**Crystals that contain iron compared by volume per atom and density**

None of the numbers in this table were measured. They are the volume per atom and density of 16 crystals that contain iron, computed with r2SCAN in the unnamed code. Unlike the other columns, the mean atomic mass requires no calculation of the crystal. The formula alone fixes it.

```
crystal,structure,volume per atom (Å³),mean atomic mass (u),density (g/cm³)
FeAu,R-3m,15.13,126.4,13.9
Fe2Rh,cubic Laves,12.82,71.5,9.3
FeAs,CsCl type,14.09,65.4,7.7
FeGe,P6/mmm,14.80,64.2,7.2
FeCo3,P4/mmm,11.08,58.2,8.7
FeNi3,Cu3Au type,10.85,58.0,8.9
FeNi,P4/mmm,11.17,57.3,8.5
Fe7Co,Im-3m,11.58,56.2,8.1
AlFe2,P6/mmm,12.70,46.2,6.0
FeSi,zinc blende,18.95,42.0,3.7
FeSi,CsCl type,10.14,42.0,6.9
AlFe,P4/mmm,12.62,41.4,5.4
Fe2B,I4/mcm,9.15,40.8,7.4
FeSi2,P4/mmm,12.22,37.3,5.1
NaFeN,P6_3mc,12.42,30.9,4.1
BaMg2FeH8,P-3m1,10.26,20.8,3.4
```

Crystals with a higher density tend to have a higher mean atomic mass as well. One exception is FeNi3. Its density of 8.9 g/cm³ is higher than the 7.7 g/cm³ of FeAs, but its mean atomic mass, at 58.0 u, is lower than that of FeAs, at 65.4 u. Why is FeAs less dense than FeNi3 despite its heavier atoms? The difference in volume per atom, 14.09 Å³ against 10.85 Å³, accounts for it fully. The 3 crystals that contain silicon have a mean density of 5.2 g/cm³, while the rest average 7.6 g/cm³.